## Calculated formation energy, mean nearest-neighbour distance and density of crystals of three elements

Calculations with r2SCAN in VASP supplied the formation energy, mean nearest-neighbour distance and density of the 15 crystals of three elements shown in the table. The column for mean atomic mass reflects only the formula of each crystal, not any calculated property.

```
crystal                formation energy (eV/atom)  mean atomic mass (u)  mean nearest-neighbour distance (Å)  density (g/cm³)
SiCO4 (P-6m2)                              -1.779                 17.35                                1.422             2.17
Zr2HfO (C2/c)                              -1.536                 94.23                                2.252             8.86
LuAuSn (P6_3mc)                            -0.821                163.55                                2.833            11.95
Zn3HgS4 (P3m1)                             -0.755                 65.62                                2.355             5.18
V5CrSi2 (P-4m2)                            -0.466                 45.36                                2.385             6.02
In7As5P2 (R3m)                             -0.381                 88.59                                2.606             5.31
Co3RuSi8 (R-3m)                            -0.379                 41.88                                2.290             5.32
In5As4N (I-4m2)                            -0.223                 88.78                                2.521             5.81
GaIn3N4 (R3m)                              -0.195                 58.78                                2.078             6.69
InIrBi (half-Heusler)                      -0.105                172.01                                2.826            12.34
Ge2TeSe (Cm)                               -0.089                 87.96                                2.666             5.65
GeSeS (P4/mbm)                              0.064                 61.22                                2.451             4.86
Si6GeSn (P-42m)                             0.082                 44.98                                2.406             3.39
Pt2BrN (P-4m2)                              0.404                121.02                                2.178            12.01
HfAg3C (Pm-3m)                              0.966                102.82                                2.344            10.52
```

- Crystals with a higher mean atomic mass generally have a higher density as well.
- One departure from the trend concerns In7As5P2 and V5CrSi2. The mean atomic mass is 88.59 u for In7As5P2 and 45.36 u for V5CrSi2, while the density is 5.31 g/cm³ and 6.02 g/cm³ respectively, so the density of In7As5P2 is lower.
- Density is mean atomic mass divided by volume per atom, so the larger volume per atom of In7As5P2, 27.690 Å³ against 12.519 Å³ for V5CrSi2, makes it the less dense of the two despite its heavier atoms.
- The density ranges from 2.17 g/cm³ for SiCO4 to 12.34 g/cm³ for InIrBi.
- The 4 crystals that contain silicon have a mean density of 4.22 g/cm³. For the others, the mean is 8.11 g/cm³.